# Mean nearest-neighbour distance, density and density of states near the Fermi level of crystals of space group R-3m that contain sulfur, a worked exercise

The mean nearest-neighbour distance, density and density of states near the Fermi level of 8 crystals of space group R-3m that contain sulfur appear in the table that follows. They come from calculations with r2SCAN, carried out in the unnamed plane-wave code. The mean atomic mass listed here is fixed by the formula and is not part of the computed data.

```
crystal	mean nearest-neighbour distance (Å)	mean atomic mass (u)	density (g/cm³)	DOS within 0.2 eV of the Fermi level (states/eV per atom)
Cd4TeS3	2.78	84.2	6.32	0.129
Ni3Sn2S2	2.32	68.2	6.96	0.437
Sc2AsS	2.67	49.2	4.27	0.373
SnSb2Te2S2	2.91	97.4	5.95	0.142
Sc3S2	2.59	39.8	3.37	0.854
Pt4GeS5	2.51	101.3	10.39	0.429
Ti2Ni3S2	2.28	48.0	5.94	0.805
In2Ni3S2	2.31	67.1	6.93	0.411
```

- Crystals with a higher density of states near the Fermi level tend, on the whole, to have a smaller mean nearest-neighbour distance.
- Compare Sc3S2 with In2Ni3S2. The density of states near the Fermi level of Sc3S2 is higher (0.854 states/eV per atom against 0.411 states/eV per atom), while its mean nearest-neighbour distance is larger (2.59 Å against 2.31 Å).
- The highest density of states near the Fermi level in the table belongs to Sc3S2, at 0.854 states/eV per atom, and the lowest to Cd4TeS3, at 0.129 states/eV per atom.